Below, the Debye temperature and bulk modulus are listed for 12 crystals of three elements. These values were obtained from calculations with PET-OMAD-S in UPET 0.3.1. The mean atomic mass in the table was not calculated but follows from the formula of each crystal.

```
crystal,mean atomic mass (u),elastic Debye temperature (K),bulk modulus (GPa)
Al2PN (P-4m2),24.74,658.69,122.89
Mg5Se2S3 (I-4m2),37.56,278.93,51.61
AlGaS3 (C2/m),38.58,435.54,76.70
MgZn3S4 (P-43m),43.59,341.37,70.29
NaLaO2 (R-3m),48.47,495.05,185.49
LiMgSn (half-Heusler),49.98,212.02,35.49
AlBiO3 (R3c),56.79,440.40,136.94
YScCu2 (P4/mmm),65.24,313.87,81.00
Si2Ge3Sn (I-4m2),65.46,301.97,63.91
Mo4SiGe7 (Pm),76.69,480.30,169.70
Al2In3As5 (Imm2),77.30,267.15,57.99
CdPb5S6 (C2/m),111.73,202.98,56.08
```

Where the Debye temperature is higher, the bulk modulus is mostly higher too. Against this tendency, Al2PN has a higher Debye temperature than Mo4SiGe7 (658.69 K against 480.30 K) and still a lower bulk modulus (122.89 GPa against 169.70 GPa).

The highest Debye temperature in the table is found for Al2PN (658.69 K), and the lowest for CdPb5S6 (202.98 K). AlGaS3 and AlBiO3 have nearly the same Debye temperature (435.54 K and 440.40 K), but clearly different bulk moduli: 76.70 GPa and 136.94 GPa. A mean Debye temperature of 450.44 K is found for the 4 crystals that contain aluminium, compared with 328.31 K for the rest.